### Transverse speed of sound and formation energy for a set of crystals of space group Cm that contain nitrogen

Calculated transverse speed of sound and formation energy are tabulated for 9 crystals of space group Cm that contain nitrogen. Calculations were done with MACE-MPA-0 in MACE.

| crystal | transverse speed of sound (km/s) | formation energy (eV/atom) |
|---|---|---|
| ZrHfTi2N4 | 3.996 | −1.745 |
| YAl4Ga3N8 | 4.077 | −1.027 |
| LuY3Si6N8O6 | 4.395 | −2.191 |
| Ta2W3N5 | 2.983 | −0.573 |
| ScGa3In2N6 | 3.206 | −0.481 |
| YAl2Ga4InN8 | 3.584 | −0.749 |
| TaW2N3 | 3.140 | −0.525 |
| Zr3Ti3CrN7 | 4.276 | −1.514 |
| Zr2HfMoC2N2 | 3.354 | −0.760 |

A higher transverse speed of sound mostly goes with a lower formation energy here. Compare ScGa3In2N6 (transverse speed of sound 3.206 km/s, formation energy −0.481 eV/atom) with Ta2W3N5 (transverse speed of sound 2.983 km/s, formation energy −0.573 eV/atom). ScGa3In2N6 has the higher transverse speed of sound, yet the higher formation energy. The transverse speed of sound ranges from 2.983 km/s for Ta2W3N5 to 4.395 km/s for LuY3Si6N8O6. Whether each of these crystals can be made is not shown by such calculations, and some are known only on paper.